The formation energy, density and volume per atom of crystals of space group I4mm that contain copper

For 11 crystals of space group I4mm that contain copper, the formation energy, density and volume per atom were calculated with PBEsol in Quantum ESPRESSO, and the results are collected in the following table.

| crystal | formation energy (eV/atom) | density (g/cm³) | volume per atom (Å³) |
|---|---|---|---|
| NiCuRu | 0.18 | 10.485 | 11.8 |
| CoNiCu | 0.07 | 9.390 | 10.7 |
| NiCu4Ag2 | 0.06 | 9.894 | 12.7 |
| InCuAg | 0.03 | 9.690 | 16.4 |
| GaCuAg | -0.03 | 9.283 | 14.4 |
| AlCuAg | -0.13 | 7.798 | 14.1 |
| AlNiCu | -0.35 | 7.076 | 11.7 |
| BaCuPbO4 | -1.32 | 8.178 | 13.7 |
| SrCuPbO4 | -1.37 | 7.910 | 12.7 |
| HfCuPbO4 | -1.92 | 9.319 | 13.1 |
| BaHfCuO4 | -2.37 | 8.014 | 13.1 |

The highest formation energy in the table is found for NiCuRu (0.18 eV/atom), and the lowest formation energy for BaHfCuO4 (-2.37 eV/atom). As a rule, though not without exceptions, the crystals with the higher formation energies are also those with the higher densities. The tendency does not hold for AlCuAg and HfCuPbO4. Here AlCuAg has the higher formation energy (-0.13 eV/atom, against -1.92 eV/atom for HfCuPbO4), but its density, 7.798 g/cm³, is lower than the 9.319 g/cm³ found for HfCuPbO4. A similar exception is presented by AlNiCu relative to BaHfCuO4. The formation energy of AlNiCu is higher (-0.35 eV/atom against -2.37 eV/atom), while its density is lower, with 7.076 g/cm³ compared with 8.014 g/cm³. In the series AlCuAg -0.13 eV/atom, GaCuAg -0.03 eV/atom, InCuAg 0.03 eV/atom, in which a single element is replaced by the next one down its group, the formation energy rises at each step.